Computed maximum zone-centre phonon frequency without LO shift, density, minimum optical phonon frequency and volume per atom for a set of crystals that contain sulfur

A table of 12 crystals that contain sulfur is given below, with the maximum zone-centre phonon frequency without LO shift, density, minimum optical phonon frequency and volume per atom of each. These quantities were computed with PET-OMAD-S, and UPET was used for the calculations.

\begin{tabular}{lrrrrr}
\hline
crystal & structure & max. phonon at Γ, no LO shift (cm⁻¹) & density (g/cm³) & min. optical phonon at Γ (cm⁻¹) & volume per atom (Å³) \\
\hline
Sc2GeTe2S2 & Imm2 & 288.2 & 4.76 & -112.4 & 24.02 \\
Ta2MoS8 & Cmmm & 470.4 & 4.36 & 13.8 & 24.74 \\
CdHg3Se2S2 & P3m1 & 265.9 & 7.23 & 19.5 & 26.86 \\
TaS4 & P4/mcc & 384.6 & 5.67 & 93.2 & 18.11 \\
AgHgS & Cmcm & 304.4 & 8.14 & -40.0 & 23.14 \\
Zn5CdTe3S3 & P3m1 & 320.5 & 5.22 & 23.6 & 24.33 \\
Cd8Te7S & Pmmm & 165.9 & 7.26 & -31.0 & 26.09 \\
KHgS & C2/m & 211.0 & 5.49 & 42.1 & 27.40 \\
Zn4TeSeS2 & R3m & 331.4 & 5.01 & 38.4 & 22.06 \\
In2S3 & R-3c & 334.2 & 4.92 & 59.7 & 21.98 \\
Zn4CdSe4S & R3m & 315.2 & 5.26 & 31.3 & 22.79 \\
Al4PS3N & P-6m2 & 511.8 & 2.75 & -234.4 & 16.70 \\
\hline
\end{tabular}

The smallest volume per atom in this set, 16.70 Å³, belongs to Al4PS3N, and the largest volume per atom, 27.40 Å³, belongs to KHgS. In general, the volume per atom tends to be smaller where the maximum zone-centre phonon frequency without LO shift is higher. This is a tendency, not a strict rule. The trend does not hold everywhere. Compared with Zn4CdSe4S, Ta2MoS8 has a higher maximum zone-centre phonon frequency without LO shift (470.4 cm⁻¹ against 315.2 cm⁻¹), but its volume per atom is larger (24.74 Å³ against 22.79 Å³). For the 3 crystals that contain mercury, the volume per atom averages 25.80 Å³. The remaining crystals average 22.31 Å³. By convention, imaginary phonon frequencies are listed here as negative numbers. If one of them appears, it is concluded that the structure is not stable in the form given.